For 9 films that contain zinc, we calculated the ionisation energy, electron affinity and band gap with r2SCAN+D4 as implemented in the unnamed code. The calculations used structures that had previously been relaxed with r2SCAN.

| crystal | crystal structure | film | ionisation energy (eV) | electron affinity (eV) | band gap (eV) |
|---|---|---|---|---|---|
| MgZn4S5(100) | Imm2 | 5.7 Å | 6.3 | 3.2 | 3.083 |
| Zn2BeSe2S(11-20) | P3m1 | 9.5 Å | 6.0 | 3.2 | 2.812 |
| MgZnSe2(11-20) | P3m1 | 8.3 Å | 6.3 | 3.3 | 2.983 |
| ZnSe(11-20) | wurtzite | 6.1 Å | 6.2 | 3.4 | 2.807 |
| ZnHgTeSe(11-20) | P3m1 | 6.4 Å | 5.6 | 3.8 | 1.822 |
| ZnCd2S3(100) | C2 | 6.0 Å | 6.2 | 3.9 | 2.353 |
| MgZn3Cd2O6(10-10) | P31m | 5.1 Å | 5.8 | 4.0 | 1.786 |
| HgZnTe2(11-20) | R3m | 11.1 Å | 5.2 | 4.0 | 1.210 |
| MgZn2Cd3O6(10-10) | P31m | 10.1 Å | 5.9 | 4.6 | 1.314 |

Across the table, the band gap spans from 1.210 eV for HgZnTe2(11-20) up to 3.083 eV for MgZn4S5(100). A larger electron affinity generally goes with a smaller band gap, although not in every case. The tendency does not hold for MgZnSe2(11-20) and Zn2BeSe2S(11-20). Although MgZnSe2(11-20) has a larger electron affinity, 3.3 eV compared with 3.2 eV, its band gap of 2.983 eV is larger than the 2.812 eV of Zn2BeSe2S(11-20). Averaged over the 3 crystals that contain sulfur, the band gap is 2.749 eV, against 1.987 eV for the rest.